For 7 antimony-doped crystals, HISS calculations in the unnamed plane-wave code yield the density of states near the Fermi level, change in volume per atom and distance to the site's neighbours shown in the table.

| crystal | crystal structure | defect | DOS within 0.4 eV of the Fermi level (states/eV per atom) | change in volume (%) | mean distance to neighbours (Å) |
|---|---|---|---|---|---|
| Nb3Sn | Pm-3n | Sb-doped, cell of 32 atoms | 0.88 | -0.120 | 2.934 |
| Co3Si | P6_3/mmc | Sb-doped, cell of 24 atoms | 0.45 | 3.486 | 2.493 |
| Ti5Si3 | P6_3/mcm | Sb-doped, cell of 48 atoms | 0.39 | 1.179 | 2.781 |
| Nb5Si3 | P6_3/mcm | Sb-doped, cell of 32 atoms | 0.38 | 1.624 | 2.873 |
| YSi2 | I4_1/amd | Sb-doped, cell of 54 atoms | 0.31 | 2.096 | 2.647 |
| TiSi | Pnma | Sb-doped, cell of 32 atoms | 0.31 | 2.886 | 2.749 |
| MoP2 | Cmc2_1 | Sb-doped, cell of 36 atoms | 0.11 | 1.923 | 2.372 |

At 2.934 Å, the distance to the site's neighbours of Sb-doped Nb3Sn is the largest in the set. Sb-doped MoP2 has the smallest, 2.372 Å. Crystals with a larger change in volume per atom mostly have a smaller distance to the site's neighbours. Sb-doped TiSi and Sb-doped MoP2 go the other way. Sb-doped TiSi has the larger change in volume per atom, 2.886 % against 1.923 %, and still its distance to the site's neighbours is larger, 2.749 Å against 2.372 Å.